Calculated values: elastic constant C13 and formation energy of crystals of four elements

Each of the 17 crystals of four elements below is given with its elastic constant C13 and formation energy. These were calculated with SevenNet-0 in SevenNet.

| crystal | structure | C13 (GPa) | formation energy (eV/atom) |
|---|---|---|---|
| CoNiRuSi6 | I4mm | 152.42 | −0.433 |
| TiPbSeO2 | P4/mmm | 51.24 | −1.596 |
| Sr2ZrHfO6 | P4mm | 84.07 | −3.312 |
| ZnAg2SiS4 | I-42m | 44.30 | −0.471 |
| Ga2In5As6P | R3m | 30.72 | −0.246 |
| HfNb2CN2 | P3m1 | 268.71 | −1.051 |
| Pb3BPO3 | P6_3/mmc | 34.13 | −1.149 |
| GaAuTeSe | R3m | 29.78 | −0.299 |
| YScInN3 | I4mm | 111.41 | −1.123 |
| Sr2NbAlO6 | P4/mmm | 100.08 | −2.934 |
| CuSbC2O6 | R-3 | 62.35 | −1.147 |
| Sr3BPO3 | P6_3/mmc | 30.22 | −2.343 |
| Zr4Hf2CN5 | P3m1 | 198.20 | −1.622 |
| SrNb2PbO6 | P4/mmm | 98.25 | −2.389 |
| GaIn4AsP4 | R3m | 33.48 | −0.236 |
| Co2Ni2SiGe | P3m1 | 126.33 | −0.363 |
| Ba2TiNbO6 | P4/mmm | 103.39 | −2.970 |

The formation energy and the elastic constant C13 show no clear relation here. TiPbSeO2 and Zr4Hf2CN5 have nearly the same formation energy, −1.596 eV/atom and −1.622 eV/atom. Their elastic constant C13 differs clearly, 51.24 GPa against 198.20 GPa. At 268.71 GPa, the elastic constant C13 of HfNb2CN2 is the highest here. The elastic constant C13 of GaAuTeSe, 29.78 GPa, is the lowest. Calculations of this kind do not show whether all of these crystals can be made. Some exist only on paper.